This table holds calculated values, not measured ones: the defect formation energy, maximum shift of a host atom and outward shift of the neighbours of 9 sulfur vacancies in crystals that contain sulfur, obtained with rVV10 in the unnamed code.

```json
[
  {"crystal": "Ti2Sn3Se4S6", "crystal structure": "P3m1", "defect": "S vacancy (site 2 of 6), cell of 44 atoms", "defect formation energy (eV)": 2.0, "max. shift of a host atom (Å)": 0.419, "mean outward shift of neighbours (Å)": 0.4},
  {"crystal": "ZrHf3S8", "crystal structure": "P-3m1", "defect": "S vacancy (site 2 of 4), cell of 35 atoms", "defect formation energy (eV)": 3.6, "max. shift of a host atom (Å)": 0.341, "mean outward shift of neighbours (Å)": 0.3},
  {"crystal": "WMoS4", "crystal structure": "P-3m1", "defect": "S vacancy (site 3 of 4), cell of 35 atoms", "defect formation energy (eV)": 3.0, "max. shift of a host atom (Å)": 0.084, "mean outward shift of neighbours (Å)": 0.0},
  {"crystal": "W2Mo2Se3S5", "crystal structure": "P3m1", "defect": "S vacancy (site 4 of 5), cell of 35 atoms", "defect formation energy (eV)": 3.3, "max. shift of a host atom (Å)": 0.053, "mean outward shift of neighbours (Å)": -0.1},
  {"crystal": "P2S7", "crystal structure": "P-1", "defect": "S vacancy (site 1 of 7), cell of 35 atoms", "defect formation energy (eV)": 1.2, "max. shift of a host atom (Å)": 0.443, "mean outward shift of neighbours (Å)": -0.1},
  {"crystal": "GeSb2Te2S2", "crystal structure": "R3m", "defect": "S vacancy (6-fold site), cell of 27 atoms", "defect formation energy (eV)": 1.8, "max. shift of a host atom (Å)": 0.291, "mean outward shift of neighbours (Å)": -0.1},
  {"crystal": "GeS2", "crystal structure": "Ibam", "defect": "S vacancy, −2.4% biaxial strain in the (001) plane, cell of 35 atoms", "defect formation energy (eV)": 1.2, "max. shift of a host atom (Å)": 0.377, "mean outward shift of neighbours (Å)": -0.1},
  {"crystal": "GaIn3Se3S", "crystal structure": "P3m1", "defect": "S vacancy, cell of 31 atoms", "defect formation energy (eV)": 2.5, "max. shift of a host atom (Å)": 0.234, "mean outward shift of neighbours (Å)": -0.2},
  {"crystal": "GaInSeS", "crystal structure": "P-6m2", "defect": "S vacancy, cell of 31 atoms", "defect formation energy (eV)": 2.2, "max. shift of a host atom (Å)": 0.240, "mean outward shift of neighbours (Å)": -0.2}
]
```

I find the largest maximum shift of a host atom for the S vacancy in P2S7, 0.443 Å, and the smallest for the S vacancy in W2Mo2Se3S5, 0.053 Å. As a tendency, the defect formation energy falls as the maximum shift of a host atom rises in this table. Compare the S vacancy in ZrHf3S8 with the S vacancy in GaIn3Se3S. Although the S vacancy in ZrHf3S8 has the larger maximum shift of a host atom, 0.341 Å against 0.234 Å, its defect formation energy of 3.6 eV is higher than that of the S vacancy in GaIn3Se3S, 2.5 eV. For these neutral defects, the energies refer to atoms exchanged with the pure elements.